**Computed density of states near the Fermi level and mean nearest-neighbour distance for a set of films with (111) faces**

Calculations with PBEsol, carried out in VASP 6.6.1, gave the density of states near the Fermi level and mean nearest-neighbour distance of 14 films with (111) faces shown in the table.

<table>
<tr><th>crystal</th><th>crystal structure</th><th>film</th><th>DOS within 0.2 eV of the Fermi level (states/eV per atom)</th><th>mean nearest-neighbour distance (Å)</th></tr>
<tr><td>ZnGaPt6(111)</td><td>–</td><td>9 Å, Ga at the surface</td><td>0.86</td><td>2.7081</td></tr>
<tr><td>TiPt3(111)</td><td>Cu3Au type</td><td>4.5 Å</td><td>1.14</td><td>2.5717</td></tr>
<tr><td>Mg2Sc9In(111)</td><td>–</td><td>8 Å, Mg at the surface</td><td>1.73</td><td>3.1284</td></tr>
<tr><td>CoAg(111)</td><td>–</td><td>8 Å, Ag at the surface</td><td>0.45</td><td>2.4080</td></tr>
<tr><td>HgPt3(111)</td><td>Cu3Au type</td><td>9.3 Å</td><td>1.05</td><td>2.7721</td></tr>
<tr><td>Mg3Sc(111)</td><td>Cu3Au type</td><td>5.2 Å</td><td>1.33</td><td>2.9745</td></tr>
<tr><td>Au(111)</td><td>fcc</td><td>18.8 Å</td><td>0.30</td><td>2.8756</td></tr>
<tr><td>Mg3Cd(111)</td><td>Cu3Au type</td><td>10.2 Å</td><td>0.48</td><td>3.1058</td></tr>
<tr><td>In(111)</td><td>bcc</td><td>10.7 Å</td><td>0.52</td><td>3.0815</td></tr>
<tr><td>CuPt2(111)</td><td>–</td><td>14 Å, Cu at the surface</td><td>1.16</td><td>2.6466</td></tr>
<tr><td>Al3Ag(111)</td><td>Cu3Au type</td><td>9.3 Å</td><td>0.36</td><td>2.8235</td></tr>
<tr><td>PtSn2(111)</td><td>fluorite</td><td>3.7 Å</td><td>0.71</td><td>2.7632</td></tr>
<tr><td>In3W(111)</td><td>–</td><td>9 Å, W at the surface</td><td>1.33</td><td>2.8180</td></tr>
<tr><td>InAg3(111)</td><td>Cu3Au type</td><td>9.6 Å</td><td>0.39</td><td>2.9012</td></tr>
</table>

No clear relation between the density of states near the Fermi level and the mean nearest-neighbour distance was found in this table.